**Computed density and mean nearest-neighbour distance of crystals of four elements**

We calculated the density and mean nearest-neighbour distance of 7 crystals of four elements with PBEsol, using VASP 6.6.1, and collected the results in the table below. The mean atomic mass column is derived from the formula alone and is not part of the computed results.

```json
[
  {"crystal": "CaMgZnO3", "structure": "P3m1", "density (g/cm³)": 3.63, "mean atomic mass (u)": 29.63, "mean nearest-neighbour distance (Å)": 2.006},
  {"crystal": "Ba4CdSnAs4", "structure": "Cm", "density (g/cm³)": 5.51, "mean atomic mass (u)": 108.01, "mean nearest-neighbour distance (Å)": 2.916},
  {"crystal": "Sr2FeNiO6", "structure": "P4/mmm", "density (g/cm³)": 5.92, "mean atomic mass (u)": 38.58, "mean nearest-neighbour distance (Å)": 2.031},
  {"crystal": "MgSc2HfO6", "structure": "R3", "density (g/cm³)": 5.63, "mean atomic mass (u)": 38.87, "mean nearest-neighbour distance (Å)": 2.042},
  {"crystal": "Sr2Ag2SiGe", "structure": "Pmm2", "density (g/cm³)": 5.80, "mean atomic mass (u)": 81.95, "mean nearest-neighbour distance (Å)": 2.834},
  {"crystal": "ScGaAgPt", "structure": "F-43m", "density (g/cm³)": 10.69, "mean atomic mass (u)": 104.41, "mean nearest-neighbour distance (Å)": 2.762},
  {"crystal": "KGdCo2O6", "structure": "P4/mmm", "density (g/cm³)": 6.50, "mean atomic mass (u)": 41.02, "mean nearest-neighbour distance (Å)": 2.006}
]
```

The mean atomic mass and the mean nearest-neighbour distance mostly move together here. A crystal with a higher mean atomic mass usually also has a larger mean nearest-neighbour distance. One exception is KGdCo2O6 compared with Sr2FeNiO6: KGdCo2O6 has the higher mean atomic mass of the two (41.02 u against 38.58 u), yet its mean nearest-neighbour distance is smaller (2.006 Å against 2.031 Å).